## Point defects in crystals that contain magnesium: gap between filled and empty levels, change in volume per atom and distance to the site's neighbours

The calculations used HSE06 in the unnamed plane-wave code and cover 11 point defects in crystals that contain magnesium. For each, the table gives the gap between filled and empty levels, change in volume per atom and distance to the site's neighbours.

| crystal | crystal structure | defect | gap between filled and empty levels (eV) | change in volume (%) | mean distance to neighbours (Å) |
|---|---|---|---|---|---|
| MgSe | wurtzite | 4.17% S | 3.636 | −0.6 | 2.48 |
| Mg2C | antifluorite | 2.5% Se | 1.196 | 1.9 | 2.35 |
| MgBi2O6 | P4_2/mnm | As-doped, cell of 36 atoms | 1.185 | −3.2 | 1.88 |
| MgGeP2 | I-42d | 12.5% Pb | 1.964 | 2.2 | 2.57 |
| MgSnAsP | I2_12_12_1 | Te-doped, cell of 32 atoms | 0.000 | 1.8 | 2.83 |
| Mg3Pb4Se4S3 | R3m | Cl-doped, cell of 42 atoms | 0.000 | −0.1 | 3.01 |
| MgHgTe2 | I-42d | 25% Ag | 0.000 | −0.9 | 2.77 |
| Mg2PN3 | Cmc2_1 | 8.33% As | 4.965 | 1.0 | 1.77 |
| MgTi2O5 | Cmcm | Zr-doped, cell of 48 atoms | 4.609 | 1.5 | 2.07 |
| MgHg3Te4 | I-42m | P-doped, cell of 32 atoms | 0.000 | −2.2 | 2.49 |
| BaMg2P2O8 | R-3 | 12.5% As | 6.972 | 1.0 | 1.68 |

A larger distance to the site's neighbours generally goes with a smaller gap between filled and empty levels, although not in every case. A departure from this pattern appears for MgSe with 4.17% S and As-doped MgBi2O6. The distance to the site's neighbours is larger for MgSe with 4.17% S (2.48 Å) than for As-doped MgBi2O6 (1.88 Å), yet the gap between filled and empty levels is larger for MgSe with 4.17% S (3.636 eV) than for As-doped MgBi2O6 (1.185 eV). The 3 crystals that contain oxygen have a mean gap between filled and empty levels of 4.255 eV, compared with 1.470 eV for the others. A similar distance to the site's neighbours does not guarantee a similar gap between filled and empty levels. MgSe with 4.17% S and P-doped MgHg3Te4 have a distance to the site's neighbours of 2.48 Å and 2.49 Å but a gap between filled and empty levels of 3.636 eV and 0.000 eV.